**On the densities of states near the Fermi level of crystals that contain lanthanum**

The following table lists 18 crystals that contain lanthanum together with their densities of states near the Fermi level, values that were obtained from r2SCAN calculations carried out in VASP 6.6.1. The crystal structures used in these calculations had previously been relaxed with PBEsol. It should be kept in mind that the mean atomic mass is determined by the formula and is not an outcome of the calculations.

| crystal | structure | mean atomic mass (u) | DOS within 0.2 eV of the Fermi level (states/eV per atom) |
|---|---|---|---|
| LaTe | rock salt | 133.25 | 0.63 |
| LaIr2Si2 | I4/mmm | 115.90 | 0.34 |
| La3Al | Cu3Au type | 110.93 | 1.25 |
| La6ZnSnC2 | P4/mmm | 104.16 | 0.83 |
| La3AlN | Pm-3m | 91.54 | 0.46 |
| La2CuP2Se | P-6m2 | 80.38 | 0.80 |
| LaCu5 | P6/mmm | 76.11 | 0.64 |
| LaAl2Ag | P4/nmm | 75.19 | 0.41 |
| NaLaTi2Se6 | P4/mmm | 73.15 | 0.25 |
| LaCrAsO | P4/nmm | 70.46 | 0.28 |
| CsLaSn2S6 | P4/mmm | 70.16 | 0.15 |
| RbLaSn2S6 | P4/mmm | 65.42 | 0.15 |
| LaNi2P2 | I4/mmm | 63.65 | 0.35 |
| NaLaTa2O6 | P4/mmm | 61.98 | 0.27 |
| KLaSn2S6 | P4/mmm | 60.78 | 0.15 |
| LiLaGeP2 | Pmmm | 56.09 | 0.28 |
| LaFe2BiO6 | R32 | 55.56 | 0.34 |
| LaTi2SbO6 | Cm | 45.24 | 0.11 |

On the whole, crystals with a higher mean atomic mass also tend to have a higher density of states near the Fermi level, although the tendency is not without exceptions. An exception can be seen in CsLaSn2S6 compared with LaFe2BiO6, since CsLaSn2S6 has a higher mean atomic mass (70.16 u as opposed to 55.56 u) but a lower density of states near the Fermi level (0.15 states/eV per atom as opposed to 0.34 states/eV per atom). Within this set, La3Al has the highest density of states near the Fermi level, at 1.25 states/eV per atom, whereas LaTi2SbO6 has the lowest density of states near the Fermi level, at 0.11 states/eV per atom.